The table below lists the mean nearest-neighbour distance and band gap of 8 crystals that contain lutetium, all calculated with optB88-vdW in CP2K 2026.2.

| crystal | mean nearest-neighbour distance (Å) | band gap (eV) |
|---|---|---|
| LuF3 (ReO3 type) | 2.145 | 6.19 |
| Lu2O3 (R3m) | 2.167 | 2.74 |
| CsLuS2 (R-3m) | 2.899 | 2.23 |
| CsLuCdTe3 (Cmcm) | 3.055 | 1.54 |
| LuGaN2 (R-3m) | 2.249 | 1.54 |
| LaLuNb2S8 (I-4) | 2.400 | 0.88 |
| LuTe (WC type) | 3.066 | 0.00 |
| LuRu (CsCl type) | 2.878 | 0.00 |

The mean nearest-neighbour distance ranges from 2.145 Å for LuF3 up to 3.066 Å for LuTe. As a rule, crystals with a larger band gap have a smaller mean nearest-neighbour distance, though there are exceptions. Compared with LaLuNb2S8, CsLuS2 has the larger band gap (2.23 eV against 0.88 eV), yet its mean nearest-neighbour distance of 2.899 Å is larger than the 2.400 Å of LaLuNb2S8.